# Degree of spin polarisation near the Fermi level and net spin moment per atom for crystals of two elements

For 14 crystals of two elements I ran PBE calculations in FLEUR. The table shows the resulting degree of spin polarisation near the Fermi level and net spin moment per atom. I didn't compute the mean atomic mass. It is simply worked out from the formula.

| crystal | structure | mean atomic mass (u) | degree of spin polarisation (%) | net moment per atom (μB) |
|---|---|---|---|---|
| FeO | rock salt | 35.9 | 100 | 2.0 |
| FeNi3 | Cu3Au type | 58.0 | 61 | 1.2 |
| Ni2Ru | antifluorite | 72.8 | 24 | 1.1 |
| GdB6 | Pm-3m | 31.7 | 60 | 1.0 |
| Co2Ru | antifluorite | 73.0 | 56 | 0.8 |
| MnW | R-3m | 119.4 | 14 | 0.8 |
| MoO2 | P4_2/mnm | 42.6 | 78 | 0.7 |
| MnW | Cmmm | 119.4 | 39 | 0.7 |
| Ag2Ru | antifluorite | 105.6 | 45 | 0.6 |
| Cu2Ru | antifluorite | 76.1 | 44 | 0.6 |
| Ni5Pt | C2/m | 81.4 | 80 | 0.6 |
| NdB6 | Pm-3m | 29.9 | 97 | 0.5 |
| VN | zinc blende | 32.5 | 56 | 0.4 |
| RhRu | CsCl type | 102.0 | 18 | 0.3 |

Crystals with a higher degree of spin polarisation near the Fermi level mostly have a lower mean atomic mass, though not in every case. It doesn't hold for every pair. For Ni5Pt I get a degree of spin polarisation near the Fermi level of 80 % and a mean atomic mass of 81.4 u, for VN a degree of spin polarisation near the Fermi level of 56 % and a mean atomic mass of 32.5 u, so Ni5Pt has the higher degree of spin polarisation near the Fermi level but its mean atomic mass is higher. The 5 crystals that contain ruthenium have a mean degree of spin polarisation near the Fermi level of 37 %, the others one of 65 %.